**Calculated density and volume per atom for crystals of space group I4/mmm**

We ran r2SCAN calculations in VASP 6.6.1 for 10 crystals of space group I4/mmm, and the table shows the resulting density and volume per atom. The mean atomic mass is not a calculated result. It follows directly from the formula.

```
crystal  mean atomic mass (u)  density (g/cm³)  volume per atom (Å³)
Pb                        207             11.0                  31.2
Tl                        204             11.5                  29.5
W                         184             18.7                  16.3
Sb                        122              7.2                  28.2
Ag                        108             10.2                  17.5
Ba2Be                      95              3.2                  49.8
K2Cd                       64              2.1                  49.8
CaRh2P2                    62              6.6                  15.6
BaBe3                      41              3.6                  19.2
Na                         23              1.0                  38.0
```

Of all entries, Na has the lowest density and W the highest, at 1.0 g/cm³ and 18.7 g/cm³ respectively. Looking at mean atomic mass and density side by side, most crystals with a higher mean atomic mass also show a higher density. The trend does not hold for Pb and W. Pb has a higher mean atomic mass than W (207 u and 184 u). Its density of 11.0 g/cm³ is still lower than the 18.7 g/cm³ of W. Although its atoms are heavier, Pb is the less dense of the two because they take up more room, 31.2 Å³ per atom against 16.3 Å³ for W.